Below are 7 point defects in crystals that contain oxygen. Their distance to the site's neighbours, maximum atomic spin moment and maximum gap near the Fermi level come from revTPSS calculations run in VASP 6.6.1.

<table>
<tr><th>crystal</th><th>crystal structure</th><th>defect</th><th>mean distance to neighbours (Å)</th><th>max. spin moment of an atom (μB)</th><th>max. gap near the Fermi level (eV)</th></tr>
<tr><td>CdSb2O6</td><td>P-31m</td><td>Mo-doped, cell of 27 atoms</td><td>1.9804</td><td>0.688</td><td>1.891</td></tr>
<tr><td>SrTiO3</td><td>P4/mmm</td><td>16.7% N, +1% biaxial strain in the (001) plane</td><td>2.0091</td><td>0.519</td><td>0.568</td></tr>
<tr><td>ZrO2</td><td>Ccce</td><td>25% N, −3.6% biaxial strain in the (110) plane</td><td>2.4311</td><td>0.458</td><td>1.946</td></tr>
<tr><td>ScBO3</td><td>R-3c</td><td>Ge-doped, cell of 40 atoms</td><td>1.8319</td><td>0.340</td><td>2.480</td></tr>
<tr><td>ZnCdSiO4</td><td>I2_12_12_1</td><td>P-doped, cell of 28 atoms</td><td>2.2278</td><td>0.336</td><td>0.914</td></tr>
<tr><td>KIO3</td><td>P1</td><td>25% Si</td><td>1.5851</td><td>0.141</td><td>3.237</td></tr>
<tr><td>Hf2SiSnO8</td><td>I-4m2</td><td>In-doped, cell of 48 atoms</td><td>2.0198</td><td>0.094</td><td>2.950</td></tr>
</table>

The largest maximum atomic spin moment in the set belongs to Mo-doped CdSb2O6 at 0.688 μB, the smallest to In-doped Hf2SiSnO8 at 0.094 μB. In most cases a crystal whose maximum gap near the Fermi level is larger than another's has a maximum atomic spin moment that is smaller. Compare ZrO2 with 25% N and P-doped ZnCdSiO4: the maximum gap near the Fermi level is 1.946 eV for ZrO2 with 25% N and 0.914 eV for P-doped ZnCdSiO4, while the maximum atomic spin moment is 0.458 μB and 0.336 μB. So here the larger maximum gap near the Fermi level goes with the larger maximum atomic spin moment.